## Sheets that contain selenium, calculated mean nearest-neighbour distance, minimum direct gap and layer spacing

Calculated values (PBEsol+D3(BJ), GPAW) of the mean nearest-neighbour distance, minimum direct gap and layer spacing for 6 sheets that contain selenium follow.

```
crystal                    form  mean nearest-neighbour distance (Å)  minimum direct gap (eV)  layer spacing (Å)
BiSbTeSe2  parallel, Se over Bi                                2.863                     0.61               9.75
Ga2TeSe                3 layers                                2.488                     0.76               7.87
In2SeS      parallel, S over Se                                2.561                     1.52               8.75
GaSe       parallel, Se over Se                                2.441                     1.93               8.45
Ga2SeS                 2 layers                                2.394                     1.98               7.54
Al2SeS                 3 layers                                2.369                     2.33               7.86
```

- Of all entries, Al2SeS has the largest minimum direct gap, at 2.33 eV, and BiSbTeSe2 the smallest, at 0.61 eV.
- On the whole, as mean nearest-neighbour distance rises, minimum direct gap falls, with some departures.
- Compare In2SeS with Ga2TeSe: mean nearest-neighbour distance 2.561 Å against 2.488 Å, minimum direct gap 1.52 eV against 0.76 eV. The mean nearest-neighbour distance of In2SeS is larger, yet its minimum direct gap is larger.
- The mean minimum direct gap is 1.94 eV among the 3 crystals that contain sulfur and 1.10 eV among the rest.